**Table: volume per atom and effective electron mass of crystals that contain zinc**

Below: volume per atom and effective electron mass for 10 crystals that contain zinc, as calculated with r2SCAN in GPAW.

| crystal | volume per atom (Å³) | electron mass (mₑ) |
|---|---|---|
| Zn2PHO5 (P-1) | 10.816 | 0.42 |
| Li6ZnS4 (P6_3mc) | 16.272 | 0.37 |
| ZnGeO2 (Cmmm) | 14.894 | 0.33 |
| ZnGa2S4 (I-4) | 20.998 | 0.25 |
| Na6ZnSe3S (P6_3mc) | 23.628 | 0.24 |
| Zn3SeS2 (I-4m2) | 20.416 | 0.17 |
| Zn4TeSeS2 (P3m1) | 22.320 | 0.17 |
| ZnCd5Se5S (Cm) | 27.063 | 0.11 |
| ZnCdTe2 (R3m) | 31.569 | 0.10 |
| ZnHg2S3 (P3m1) | 23.835 | 0.07 |

In most cases, a crystal with a larger volume per atom showed a smaller effective electron mass. Na6ZnSe3S and Zn3SeS2 were one exception. Although Na6ZnSe3S had the larger volume per atom (23.628 Å³, against 20.416 Å³ for Zn3SeS2), its effective electron mass of 0.24 mₑ was larger than the 0.17 mₑ of Zn3SeS2. The effective electron mass ranged from 0.07 mₑ for ZnHg2S3 up to 0.42 mₑ for Zn2PHO5.

Whether every one of these crystals can actually be made was not settled by the calculations, and some are known only on paper.